Calculated density of states near the Fermi level and change in volume per atom of scandium-doped crystals

Listed below are the density of states near the Fermi level and change in volume per atom of 18 scandium-doped crystals, as calculated in VASP 6.6.1 with PBEsol.

```
crystal	crystal structure	defect	DOS within 0.4 eV of the Fermi level (states/eV per atom)	change in volume (%)
ZrV2	cubic Laves	Sc-doped, cell of 24 atoms	1.795	0.12
NbCo4Mo	F-43m	Sc-doped, cell of 24 atoms	1.630	0.58
Y2Mg	R32	Sc-doped, cell of 24 atoms	1.303	-1.17
TiAl	WC type	Sc-doped, cell of 36 atoms	1.091	1.20
Hf	hcp	Sc-doped, cell of 36 atoms	0.870	0.09
CaTaFe4	F-43m	Sc-doped, cell of 24 atoms	0.852	0.68
ZrMo2	cubic Laves	Sc-doped, cell of 24 atoms	0.666	-0.16
MgZrGaRu	F-43m	Sc-doped, cell of 32 atoms	0.585	-0.15
ZrAlNi	P-62m	Sc-doped, cell of 27 atoms	0.571	-0.11
Hf2Ge	I4/mcm	Sc-doped, cell of 24 atoms	0.525	0.34
IrO2	P4_2/mnm	Sc-doped, cell of 24 atoms	0.472	1.56
HfAl2	P6_3/mmc	Sc-doped, cell of 36 atoms	0.374	0.34
La3Al11	Immm	Sc-doped, cell of 28 atoms	0.374	-2.10
NbSiC2	P6_3mc	Sc-doped, cell of 32 atoms	0.361	0.62
TiTaAl6	Cmmm	Sc-doped, cell of 32 atoms	0.326	1.23
Zr2Hf2CN3	R3m	Sc-doped, cell of 32 atoms	0.272	-0.29
Zr3VC4	Pm-3m	Sc-doped, cell of 32 atoms	0.221	2.40
HfC	rock salt	Sc-doped, cell of 32 atoms	0.152	0.01
```

No clear connection between the change in volume per atom and the density of states near the Fermi level can be discerned in these data.